# Volume per atom, density, formation energy and Young's modulus across crystals that contain mercury

We ran PET-OMAD-S calculations in UPET on 16 crystals that contain mercury, and what you see in the table are the resulting volume per atom, density, formation energy and Young's modulus.

```
crystal              volume per atom (Å³)  density (g/cm³)  formation energy (eV/atom)  Young's modulus (GPa)
V12CdHgGe2 (Fm-3)                   13.76              8.1                       -0.07                  147.9
AlGaCu10Hg4 (Cmmm)                  13.86             11.5                        0.00                   77.7
Zn2HgSe3 (Imm2)                     24.27              6.5                       -0.51                   60.9
ZnHgS2 (Cm)                         22.06              6.2                       -0.49                   60.4
CdHgAs4 (F222)                      25.07              6.8                        0.01                   44.0
ZnHgSnSe3S (P1)                     26.00              6.0                       -0.39                   43.2
CdHg2Se3 (Cm)                       28.59              7.3                       -0.32                   38.4
CdHg4S5 (R3m)                       25.20              7.1                       -0.28                   38.4
ZnHg3Te4 (P-4m2)                    32.87              7.4                       -0.19                   38.4
Mg3Cd5Hg2Se8S2 (Pm)                 26.93              5.3                       -0.70                   37.8
Li2HgSiSe4 (Aem2)                   23.89              4.9                       -0.71                   33.8
Hg5Te3Se2 (R3m)                     32.30              7.9                       -0.15                   33.2
Hg2BiSbAs2 (Pm)                     26.69              9.1                        0.07                   27.6
Cu2HgI4 (P-42m)                     32.22              6.2                       -0.35                   24.2
Hg2AsI (R3m)                        33.19              7.5                       -0.11                   18.3
AgHgTeI (Pmma)                      33.89              6.9                       -0.21                   17.5
```

For Young's modulus, the two ends are V12CdHgGe2 at 147.9 GPa and AgHgTeI at 17.5 GPa. A crystal with a larger volume per atom here usually has a lower Young's modulus, though it isn't a strict rule. Against the trend, ZnHg3Te4 has a larger volume per atom than Hg2BiSbAs2, 32.87 Å³ against 26.69 Å³, and a Young's modulus that is higher, 38.4 GPa against 27.6 GPa.